## Calculated volume per atom and density for crystals that contain ruthenium

This page collects the calculated volume per atom and density of 11 crystals that contain ruthenium, obtained with LDA in GPAW 26.7.0.

```
crystal	structure	volume per atom (Å³)	density (g/cm³)
TaNbCo5Ru	Pmm2	11.740	11.839
Al2NiRu	P4/mmm	12.222	7.260
Al3NiCuRu	P3m1	12.313	6.839
LaRu3B2	P6/mmm	13.017	9.860
Al4RuOs	Cmmm	13.451	8.214
Ga2PtRu	P4/mmm	13.620	13.277
Pt3Ru	Cu3Au type	14.284	19.946
HfAl2Ru	F-43m	15.124	9.155
HfRuSi	Pnma	15.203	11.201
NbRuP	half-Heusler	15.793	7.884
In2Ru	Fddd	17.404	10.518
```

In this table, volume per atom and density show no clear relation. Density is the mean atomic mass divided by the volume per atom. With mass in u and volume in Å³, multiplying by 1.6605 gives g/cm³. At 17.404 Å³, the volume per atom of In2Ru is the largest in the table. At 11.740 Å³, that of TaNbCo5Ru is the smallest.